### Density, volume per atom and band gap for a set of crystals that contain oxygen

For 11 crystals that contain oxygen, the density, volume per atom and band gap were calculated with PBE using VASP 6.6.1. The results are given below.

```
crystal     structure  density (g/cm³)  volume per atom (Å³)  band gap (eV)
Mg2SiGeO6          Cm             4.09                  10.0          3.172
HfTa3O8        P4/mmm            11.11                  10.6          0.000
Na2TaNbO6         R-3             5.67                  12.2          2.268
Zn2CuGeO4         R3m             5.41                  12.7          0.000
Sc2P3H3O9      P6_3/m             2.23                  14.4          4.633
ZnCd2SnO4        P4mm             6.30                  15.6          0.000
BaMoO4         I4_1/a             4.71                  17.5          4.007
Ca3TaBiO7        I4mm             4.93                  17.5          0.000
Nb4AgBiO12        P-1             4.52                  18.0          2.333
SnO2           P3_121             4.55                  18.3          1.845
ZrSiO4           F222             2.63                  19.3          4.842
```

The mean band gap is 0.756 eV among the 3 crystals that contain tantalum and 2.604 eV among the others. Across the table, the density generally falls as the band gap rises. The tendency does not hold for Na2TaNbO6 and Ca3TaBiO7. The band gap of Na2TaNbO6 is larger, 2.268 eV against 0.000 eV, but its density, 5.67 g/cm³, is higher than that of Ca3TaBiO7, 4.93 g/cm³.